**Maximum zone-centre phonon frequency without LO shift, formation energy and volume per atom for crystals that contain lead**

The table below gives the maximum zone-centre phonon frequency without LO shift, formation energy and volume per atom of 18 crystals that contain lead, which I calculated with PET-MAD-S 1.6 in UPET. The mean atomic mass column comes from the formula alone, not from the calculations.

| crystal | structure | max. phonon at Γ, no LO shift (cm⁻¹) | mean atomic mass (u) | formation energy (eV/atom) | volume per atom (Å³) |
|---|---|---|---|---|---|
| GePb3C4 | R3m | 835 | 92.78 | 1.30 | 17.16 |
| VSnPbC | Pmm2 | 668 | 97.22 | 0.58 | 23.07 |
| Si3Ge2PbC2 | Cmm2 | 748 | 57.59 | 0.46 | 17.01 |
| Al2Pb | Immm | 304 | 87.05 | 0.26 | 21.74 |
| Si3Sn4Pb9 | P3m1 | 407 | 151.49 | 0.26 | 35.60 |
| SiGe2Pb | R3m | 369 | 95.14 | 0.22 | 26.46 |
| Si4GePb | P3m1 | 484 | 65.36 | 0.21 | 23.71 |
| SiGe2Pb | P-4m2 | 355 | 95.14 | 0.19 | 26.27 |
| MgGePb2N4 | I-4 | 692 | 70.92 | 0.11 | 15.27 |
| LaIr3Pb2 | P6/mmm | 198 | 188.33 | -0.06 | 21.11 |
| Zr5Ge3PbC3 | P3m1 | 636 | 76.44 | -0.11 | 20.92 |
| Au4PbP10 | R3m | 460 | 86.99 | -0.16 | 20.57 |
| Hg3Pb2Te4Se | Imm2 | 166 | 160.55 | -0.27 | 37.28 |
| Pb5Te3S2 | I4/mmm | 195 | 148.29 | -0.55 | 31.91 |
| Pb4TeSe3 | Pm-3m | 83 | 149.16 | -0.62 | 31.09 |
| MgPb2SeS2 | Immm | 218 | 96.97 | -0.95 | 24.57 |
| TaPbS2 | P6_3/mmc | 371 | 113.07 | -1.04 | 22.06 |
| Cs2Pb2I3F3 | Pmm2 | 375 | 111.79 | -1.93 | 40.32 |

At the top end of maximum zone-centre phonon frequency without LO shift is GePb3C4 with 835 cm⁻¹. At the bottom end is Pb4TeSe3 with 83 cm⁻¹. Crystals with a higher maximum zone-centre phonon frequency without LO shift mostly have a lower mean atomic mass. The tendency does not hold for Si3Sn4Pb9 and MgPb2SeS2. Although Si3Sn4Pb9 has the higher maximum zone-centre phonon frequency without LO shift, 407 cm⁻¹ compared with 218 cm⁻¹, its mean atomic mass of 151.49 u is higher than the 96.97 u of MgPb2SeS2. Among the 4 entries that contain carbon, the maximum zone-centre phonon frequency without LO shift averages 722 cm⁻¹. The remaining crystals average 334 cm⁻¹.